**Energy above the bulk and mean nearest-neighbour distance in single layers**

Here we look at 10 single layers. The table shows their energy above the bulk and mean nearest-neighbour distance. We calculated these values with rev-vdW-DF2, using Quantum ESPRESSO.

| crystal | energy above the bulk (J/m²) | mean nearest-neighbour distance (Å) |
|---|---|---|
| TiAsI | 0.4 | 2.630 |
| YCl | 0.2 | 2.766 |
| TlF | 0.2 | 2.458 |
| In2SbCl | 0.1 | 2.897 |
| MoBiN3 | 2.0 | 1.962 |
| WSe2 | 0.3 | 2.542 |
| W2Mo2Se3S5 | 0.4 | 2.440 |
| AgBiP2Se6 | 0.3 | 2.347 |
| CdI2 | 0.2 | 3.011 |
| PdPtS4 | 0.4 | 2.394 |

A pattern appears when we sort by energy above the bulk. As the energy above the bulk becomes higher, the mean nearest-neighbour distance mostly becomes smaller. Some crystals may break the pattern. Here is one exception. The energy above the bulk of TiAsI is 0.4 J/m², and that of AgBiP2Se6 is 0.3 J/m². So TiAsI has the higher energy above the bulk. But the mean nearest-neighbour distance of TiAsI is larger: 2.630 Å, compared with 2.347 Å for AgBiP2Se6.